### Computed longitudinal speed of sound, density and elastic constant C12 for elemental crystals

Calculations with Quantum ESPRESSO at the LDA level yielded the longitudinal speed of sound, density and elastic constant C12 reported below for 7 elemental crystals.

<table>
<tr><th>crystal</th><th>structure</th><th>longitudinal speed of sound (km/s)</th><th>density (g/cm³)</th><th>C12 (GPa)</th></tr>
<tr><td>Ru</td><td>fcc</td><td>7.130</td><td>12.8</td><td>267</td></tr>
<tr><td>Co</td><td>fcc</td><td>6.805</td><td>9.7</td><td>221</td></tr>
<tr><td>Mg</td><td>hcp</td><td>6.026</td><td>1.9</td><td>28</td></tr>
<tr><td>Cu</td><td>fcc</td><td>5.380</td><td>9.7</td><td>171</td></tr>
<tr><td>Pt</td><td>fcc</td><td>4.300</td><td>22.0</td><td>274</td></tr>
<tr><td>Ag</td><td>fcc</td><td>4.148</td><td>11.2</td><td>127</td></tr>
<tr><td>Se</td><td>P3_121</td><td>3.565</td><td>5.7</td><td>15</td></tr>
</table>

A higher density is mostly found in crystals whose elastic constant C12 is also higher. This trend does not hold for every pair, however. Of Co and Ag, Co has the higher elastic constant C12 (221 GPa against 127 GPa), yet its density (9.7 g/cm³) is lower than that of Ag (11.2 g/cm³). Among the crystals in the table, Pt has the highest density (22.0 g/cm³), whereas Mg has the lowest (1.9 g/cm³).